# Results for crystals that contain chromium: maximum atomic spin moment, density and mean nearest-neighbour distance

Below are the calculated maximum atomic spin moment, density and mean nearest-neighbour distance of 8 crystals that contain chromium. The calculations used PBE as implemented in VASP. The mean atomic mass is not a result of the calculations, but follows directly from the chemical formula.

| crystal | max. spin moment of an atom (μB) | mean atomic mass (u) | density (g/cm³) | mean nearest-neighbour distance (Å) |
|---|---|---|---|---|
| SrCaCr2Bi4 (P4mm) | 3.7 | 133.45 | 7.5 | 3.119 |
| CrAgTe2 (R3m) | 3.1 | 103.77 | 6.5 | 2.743 |
| NaCrSeS (R3m) | 3.0 | 46.50 | 3.9 | 2.578 |
| CrFe2CoNi8 (P4/mmm) | 2.9 | 57.68 | 8.7 | 2.487 |
| Rb2CrAgF6 (Fm-3m) | 2.8 | 44.48 | 4.4 | 2.225 |
| Hf2TiCrN4 (P-3m1) | 2.3 | 64.11 | 9.8 | 2.194 |
| VCrO4 (Cmmm) | 2.3 | 27.82 | 4.7 | 1.916 |
| TiV2CrO8 (C2/m) | 2.8 | 27.48 | 3.8 | 1.774 |

As a rule, though not without exceptions, the mean nearest-neighbour distance is larger for crystals whose maximum atomic spin moment is larger. The comparison of TiV2CrO8 with Hf2TiCrN4 runs against the tendency: the maximum atomic spin moment of TiV2CrO8 is larger (2.8 μB against 2.3 μB), whereas its mean nearest-neighbour distance is smaller (1.774 Å against 2.194 Å). These results do not tell us whether all of the crystals can be made. Some of them exist only on paper.